## Calculated density and volume per atom for elemental crystals

This table gathers the density and volume per atom of 9 elemental crystals, all computed at the PBE+D3(BJ) level with the unnamed code.

```
crystal  structure  density (g/cm³)  volume per atom (Å³)
B              hcp             2.05                   8.8
Ru             bcc            12.09                  13.9
Rh             bcc            12.17                  14.0
Al             P-1             2.82                  15.9
Ge            Fmmm             6.33                  19.1
Hf             hcp            13.59                  21.8
Sc            C2/m             3.19                  23.4
Pb         diamond             8.15                  42.2
Sr             hcp             2.77                  52.5
```

Of all the entries, Sr shows the largest volume per atom and B the smallest: 52.5 Å³ against 8.8 Å³. Within this set, density and volume per atom vary without an evident link.

The density of a crystal equals its mean atomic mass divided by its volume per atom. With the mass in u and the volume in Å³, multiplying the quotient by 1.6605 gives the density in g/cm³. Al and Sr have nearly the same density, 2.82 g/cm³ and 2.77 g/cm³, but clearly different volumes per atom: 15.9 Å³ and 52.5 Å³.